# Films that contain selenium compared by ionisation energy, electron affinity and band gap

This table contains calculated values of ionisation energy, electron affinity and band gap for 10 films that contain selenium. All calculations were done in SIESTA using LDA. The calculations used crystal structures relaxed with PBE.

\begin{tabular}{lrrrrr}
\hline
crystal & crystal structure & film & ionisation energy (eV) & electron affinity (eV) & band gap (eV) \\
\hline
GeSe2(110) & I-42d & 15.0 Å & 6.21 & 4.9 & 1.34 \\
GaCuSe2(110) & I-42d & 6.0 Å & 5.65 & 4.8 & 0.81 \\
Zn2SeS(11-20) & – & 8 Å, S at the surface & 6.31 & 4.0 & 2.28 \\
SnPbSeS(11-20) & R3m & 10.7 Å & 4.60 & 4.0 & 0.59 \\
ZnSe(10-10) & wurtzite & 7.0 Å & 5.93 & 4.0 & 1.95 \\
Cd2SeS(11-20) & P3m1 & 4.3 Å & 6.30 & 3.9 & 2.38 \\
Zn3Se2S(11-20) & P3m1 & 6.0 Å & 6.12 & 3.9 & 2.22 \\
NaBiSe2(001) & Fd-3m & 6.0 Å & 5.17 & 3.5 & 1.68 \\
Mg3Se2S(11-20) & P3m1 & 6.2 Å & 6.00 & 3.4 & 2.59 \\
Zn4SeS3(010) & Cm & 3.9 Å & 6.38 & 3.3 & 3.05 \\
\hline
\end{tabular}

A larger electron affinity usually goes together with a smaller band gap in this table. One exception is Zn2SeS(11-20). Its electron affinity is larger than that of NaBiSe2(001) (4.0 eV against 3.5 eV), but its band gap, 2.28 eV, is larger than that of NaBiSe2(001), 1.68 eV. Averaged over the 6 crystals that contain sulfur, the electron affinity is 3.8 eV, compared with 4.3 eV for the remaining crystals.